For each of 6 crystals that contain nickel, the volume per atom, maximum zone-centre phonon frequency without LO shift and minimum optical phonon frequency were calculated with PBE, using VASP 6.6.1, and are entered in the table.

```
crystal             volume per atom (Å³)  max. phonon at Γ, no LO shift (cm⁻¹)  min. optical phonon at Γ (cm⁻¹)
NaNiO2 (C2/m)                       10.2                                   558                            179.5
ZnNiSn2 (P-3m1)                     19.8                                   215                            111.8
NiAgAu2 (F-43m)                     16.3                                   160                            103.6
NiPd (P-3m1)                        13.4                                   258                             64.0
NiAuSi4 (P4/mmm)                    15.8                                   330                             44.6
NiCu2O3 (P4_2/mmc)                  10.8                                   580                             28.5
```

Most crystals with a larger volume per atom have a lower maximum zone-centre phonon frequency without LO shift, but the trend is not strict. ZnNiSn2 goes against this: its volume per atom is larger than that of NiAgAu2 (19.8 Å³ against 16.3 Å³), yet its maximum zone-centre phonon frequency without LO shift of 215 cm⁻¹ is higher than the 160 cm⁻¹ of NiAgAu2.